### Computed ionisation energy, band gap and electron affinity for a set of films with (11-20) faces

Below are 10 films with (11-20) faces. For each one, CP2K calculations at the LDA level give the ionisation energy, band gap and electron affinity shown. Before these calculations, another method, HSE06, relaxed the structures.

| crystal | crystal structure | film | ionisation energy (eV) | band gap (eV) | electron affinity (eV) |
|---|---|---|---|---|---|
| InBiO3(11-20) | R3c | 11.7 Å | 6.456 | 2.4 | 4.106 |
| ZrZnN2(11-20) | P3m1 | 9.8 Å | 4.740 | 2.2 | 2.573 |
| Ga4InP5(11-20) | R3m | 3.9 Å | 5.752 | 1.8 | 3.931 |
| Al2Ga3SbP4(11-20) | R3m | 3.9 Å | 5.704 | 1.8 | 3.885 |
| Zn2Cd3Te3S2(11-20) | R3m | 6.4 Å | 5.642 | 1.6 | 4.047 |
| Zn3HgS4(11-20) | P3m1 | 9.6 Å | 5.928 | 1.6 | 4.371 |
| Mg2ZnCdO4(11-20) | P3m1 | 5.0 Å | 5.737 | 1.5 | 4.211 |
| MgTe(11-20) | NiAs type | 12.5 Å | 6.058 | 1.3 | 4.774 |
| SnPb3O6(11-20) | R-3 | 11.9 Å | 5.450 | 0.9 | 4.566 |
| Y2ZnNiO6(11-20) | R-3 | 8.1 Å | 6.505 | 0.3 | 6.167 |

Of all entries, Y2ZnNiO6(11-20) shows the largest electron affinity (6.167 eV) and ZrZnN2(11-20) the smallest (2.573 eV). You can see a tendency for the band gap to be smaller where the electron affinity is larger. InBiO3(11-20) does not fit this tendency: its electron affinity is larger than that of Al2Ga3SbP4(11-20) (4.106 eV against 3.885 eV), yet its band gap is larger, 2.4 eV against 1.8 eV. Averaged over the 4 crystals that contain oxygen, the electron affinity comes to 4.763 eV. The other crystals give a mean of 3.930 eV.